## Results for crystals of space group Pmm2 that contain oxygen: formation energy and band gap

The values of formation energy and band gap shown here for 12 crystals of space group Pmm2 that contain oxygen were obtained from calculations with LDA, run in GPAW. The mean atomic mass in the table comes from the formula of each crystal rather than from the calculations.

```
crystal    formation energy (eV/atom)  band gap (eV)  mean atomic mass (u)
NbPb2BiO6                       -1.90          1.245                    81
LaNbPb2O6                       -2.46          1.630                    74
TiSnPb2O6                       -2.16          2.374                    68
ZrTiPb2O6                       -2.71          2.164                    65
ScNbPb2O6                       -2.62          2.246                    65
BaZr2PbO6                       -3.24          3.403                    62
Hf2TiTaO8                       -3.47          0.000                    59
Sr2TiSnO6                       -3.05          2.160                    44
Zr3NbO8                         -3.58          0.000                    41
Zr3GeO8                         -3.30          2.089                    40
Zr3TiO8                         -3.70          2.696                    37
Zr2TiSiO8                       -3.29          2.289                    32
```

On the whole, mean atomic mass and formation energy rise together in this table: where the mean atomic mass is higher, the formation energy is mostly higher too. A departure from this pattern is seen for Zr3NbO8 and Zr2TiSiO8. Their mean atomic masses are 41 u and 32 u, so Zr3NbO8 has the higher mean atomic mass, but the formation energies are -3.58 eV/atom and -3.29 eV/atom, so the formation energy of Zr3NbO8 is lower. Averaged over the 6 crystals that contain lead, the formation energy is -2.52 eV/atom, while the remaining crystals average -3.40 eV/atom. Whether every crystal considered here can be made is not something these calculations can establish, and some exist only on paper.